# Results: density and estimated Vickers hardness of crystals that contain aluminium

Listed below are 10 crystals that contain aluminium and their density and estimated Vickers hardness, each computed in VASP with r2SCAN+D3(BJ).

```
crystal	density (g/cm³)	estimated Vickers hardness (GPa)
AlP (Pa-3)	2.590	8.93
AlP (zinc blende)	2.378	7.89
AlAs (Pa-3)	4.068	7.73
Al3BSb2As2 (Amm2)	4.358	6.75
Al3GaSb2P2 (P-4m2)	3.917	6.16
AlGaInAs3 (P3m1)	4.972	5.94
Al4Ga2Sb3As2P (Pm)	4.364	5.92
Al2SbAs (P-4m2)	4.046	5.76
AlGaIn2As4 (Pmm2)	5.167	5.53
InAlSb2 (P3m1)	5.036	4.04
```

The estimated Vickers hardnesses roughly run against the densities, with the lower estimated Vickers hardnesses found mostly among the crystals of higher density. This does not hold for AlAs compared with Al3GaSb2P2. With a higher density, 4.068 g/cm³ versus 3.917 g/cm³, AlAs nonetheless has a higher estimated Vickers hardness, 7.73 GPa versus 6.16 GPa.

For AlAs and Al2SbAs, the densities agree closely (4.068 g/cm³ and 4.046 g/cm³), while the estimated Vickers hardness is 7.73 GPa for the first and 5.76 GPa for the second. Separating the 3 crystals that contain indium from the others gives mean densities of 5.058 g/cm³ and 3.674 g/cm³, respectively. Of the crystals listed, AlGaIn2As4 has the highest density, 5.167 g/cm³, and AlP (zinc blende) has the lowest density, 2.378 g/cm³.